We calculated the minimum optical phonon frequency and density of 9 crystals that contain lanthanum with PBEsol, using SIESTA 5.4.2. The values are collected below. The column for mean atomic mass is taken from the formula of each crystal rather than calculated.

| crystal | mean atomic mass (u) | min. optical phonon at Γ (cm⁻¹) | density (g/cm³) |
|---|---|---|---|
| LiLaGeP2 (Pmmm) | 56 | 91.6 | 4.9 |
| LaSi2 (P4_132) | 65 | 51.5 | 5.0 |
| La2PN (P4/nmm) | 81 | −101.2 | 5.7 |
| LaYAl2O6 (R32) | 38 | −85.8 | 6.0 |
| LaAlO3 (cubic perovskite) | 43 | 153.8 | 6.6 |
| SrLaZnSbO6 (F-43m) | 51 | −218.5 | 6.6 |
| LaGa2 (P6/mmm) | 93 | 53.0 | 6.6 |
| La2O3 (P-3m1) | 65 | 108.1 | 6.7 |
| La2MgHfO6 (R-3) | 58 | −59.0 | 7.4 |

LaAlO3 has the highest minimum optical phonon frequency, at 153.8 cm⁻¹. SrLaZnSbO6 has the lowest, at −218.5 cm⁻¹. We see no clear link between the minimum optical phonon frequency and the density among these crystals.

In this table, a negative phonon frequency marks an imaginary mode, so the structure as given is not stable.